## Calculated defect formation energy and maximum shift of a host atom for point defects in crystals that contain gold

UPET calculations at the PET-OMAD-S level gave the defect formation energy and maximum shift of a host atom of the 9 point defects in crystals that contain gold listed here.

```
crystal    crystal structure                                                                      defect  defect formation energy (eV)  max. shift of a host atom (Å)
LaAl3Au                 I4mm                                            N interstitial, cell of 26 atoms                          -1.4                           0.31
Hf2Au                 I4/mmm  H interstitial, −0.75% biaxial strain in the (001) plane, cell of 28 atoms                          -0.6                           0.12
Au5Sb                    R32                        Au vacancy (next to 9 Au and 3 Sb), cell of 23 atoms                           0.3                           0.13
Cu3Au                  P-6m2                                                Au vacancy, cell of 35 atoms                           0.4                           0.07
RbIn6Au4               P-6m2                           Au-on-In antisite (4-fold site), cell of 33 atoms                           0.5                           0.14
Cu3AuSn4                P2/m                           Sn-on-Cu antisite (site 1 of 3), cell of 32 atoms                           0.8                           0.22
Al2Au                 I4/mcm                                         Al-on-Au antisite, cell of 24 atoms                           1.1                           0.19
Hf2Al3Au                R-3m                                         Hf-on-Al antisite, cell of 24 atoms                           1.3                           0.11
InAuPd3Sn               P3m1                                                In vacancy, cell of 35 atoms                           1.7                           0.49
```

The defect formation energy is highest for the In vacancy in InAuPd3Sn (1.7 eV) and lowest for the N interstitial in LaAl3Au (-1.4 eV). No clear trend links maximum shift of a host atom and defect formation energy across these crystals.

Each defect is neutral, and its energy assumes that atoms are exchanged with the pure elements.